What you see in the table are the densities of states near the Fermi level of 13 crystals of three elements, calculated with AM05 using SIESTA. We took the structures as relaxed with LDA and did not relax them again. The mean atomic mass is not a calculated result. It follows directly from the formula.

```
crystal    structure  DOS within 0.2 eV of the Fermi level (states/eV per atom)  mean atomic mass (u)
Co4Ni3Cu        Pmmm                                                       1.19                 59.42
FeNi2Pt         Pmmm                                                       1.05                 92.08
Ta3SiGe2       P-3m1                                                       0.65                119.37
Nb4CrN5         R-3m                                                       0.47                 49.37
ZrNb4N5         R-3m                                                       0.46                 53.29
TaNb4N5         R-3m                                                       0.45                 62.26
Ta3SiC2        P-3m1                                                       0.45                 99.16
Nb4AlN5         R-3m                                                       0.38                 46.86
Ta3SiB2        P-3m1                                                       0.37                 98.76
InCdAg          Fmmm                                                       0.31                111.70
Pd2Pt4Ge3       Amm2                                                       0.21                134.56
NaAlSi        P4/nmm                                                       0.14                 26.02
YSc2N3         P-3m1                                                       0.03                 36.81
```

Knowing the density of states near the Fermi level of a crystal here doesn't let you guess its mean atomic mass. There is no clear pattern between them. If you scan the density of states near the Fermi level column, the top value belongs to Co4Ni3Cu with 1.19 states/eV per atom and the bottom value to YSc2N3 with 0.03 states/eV per atom.